**Crystals of space group I-4m2 that contain arsenic: calculated elastic constant C44, transverse speed of sound and density**

Below are 8 crystals of space group I-4m2 that contain arsenic. Their elastic constant C44, transverse speed of sound and density come from r2SCAN calculations carried out in the unnamed plane-wave code.

| crystal | C44 (GPa) | transverse speed of sound (km/s) | density (g/cm³) |
|---|---|---|---|
| SrTiNiAs2 | 22.7 | 2.310 | 5.63 |
| SrVNiAs2 | 24.5 | 2.343 | 5.83 |
| Ga3SbAs2 | 52.2 | 2.794 | 5.39 |
| SrTaNiAs2 | 18.0 | 1.878 | 7.66 |
| In2CuAsSe2 | 33.3 | 2.091 | 5.62 |
| In5As2P3 | 42.5 | 2.515 | 5.06 |
| Al3As2P | 60.7 | 3.789 | 3.28 |
| SrNiWAs2 | 16.7 | 1.765 | 7.91 |

Crystals with a higher density mostly have a lower elastic constant C44. The tendency does not hold for SrVNiAs2 and SrTiNiAs2. Although SrVNiAs2 has the higher density, 5.83 g/cm³ compared with 5.63 g/cm³, its elastic constant C44 of 24.5 GPa is higher than the 22.7 GPa of SrTiNiAs2. Of all entries, SrNiWAs2 has the highest density (7.91 g/cm³) and Al3As2P has the lowest (3.28 g/cm³).